For 10 crystals that contain tin, transverse speed of sound, volume per atom and elastic constant C11 were calculated with GFN1-xTB using tblite. The results are given below.

| crystal | transverse speed of sound (km/s) | volume per atom (Å³) | C11 (GPa) |
|---|---|---|---|
| Si5SnC6 (R3) | 5.5 | 11.575 | 366.8 |
| Si4SnC5 (I-4) | 5.4 | 11.587 | 326.7 |
| Rh7Sn (Fm-3m) | 2.9 | 13.954 | 311.0 |
| Pt7Sn (Fm-3m) | 0.8 | 16.642 | 235.1 |
| Si7Sn (P-43m) | 3.7 | 22.957 | 124.7 |
| Si4Ge5Sn (I-4) | 3.0 | 23.847 | 118.4 |
| Si2Ge2Sn (R3m) | 2.5 | 24.672 | 105.5 |
| SiSn (P6_3mc) | 2.1 | 27.537 | 88.5 |
| SiGeSn2 (P-4m2) | 1.8 | 27.922 | 82.8 |
| Ge3Sn5 (P-43m) | 1.9 | 29.591 | 82.7 |

Volume per atom and elastic constant C11 place the crystals in opposite orders, with no exceptions. Mean volume per atom: 26.508 Å³ for the 4 crystals that contain germanium, 17.375 Å³ for the remaining ones.